This brief covers 11 point defects in crystals that contain tellurium. The distance to the site's neighbours and change in volume per atom in the table come from my PBE calculations in the unnamed code.

```
crystal,crystal structure,defect,mean distance to neighbours (Å),change in volume (%)
SnPb4Te2Se3,Cm,"I-doped, cell of 30 atoms",3.43,0.96
Pb4Te2SeS,Fmmm,12.5% Cl,3.29,0.58
GeSnSb2Te5,Cm,"Cl-doped, cell of 36 atoms",3.16,0.22
CdSnPb4Te6,P-3m1,"Sb-doped, cell of 36 atoms",3.16,0.52
ZnHg2Te3,C2,"In-doped, cell of 24 atoms",2.94,-0.67
CdPbTeS,R3m,25% As,2.92,0.39
Pt3Te4Se2,Cm,8.33% Bi,2.80,1.05
Cd5Te4Se,R3m,8.33% Sb,2.79,-0.27
CdHg4TeSe4,Imm2,"Zn-doped, cell of 30 atoms",2.52,-1.73
MnNiTeSe,P3m1,25% P,2.30,-5.30
ReMoTe2S2,Imm2,25% N,2.01,-1.64
```

Pt3Te4Se2 with 8.33% Bi has the largest change in volume per atom here (1.05 %), while MnNiTeSe with 25% P has the smallest (-5.30 %). On the whole, the change in volume per atom follows the distance to the site's neighbours: a larger distance to the site's neighbours mostly comes with a larger change in volume per atom. Cl-doped GeSnSb2Te5 and Pt3Te4Se2 with 8.33% Bi do not fit the tendency. With 3.16 Å against 2.80 Å, Cl-doped GeSnSb2Te5 has the larger distance to the site's neighbours, while its change in volume per atom of 0.22 % is smaller than the 1.05 % of Pt3Te4Se2 with 8.33% Bi. The 4 crystals that contain lead have a mean change in volume per atom of 0.61 %. The others average -1.19 %.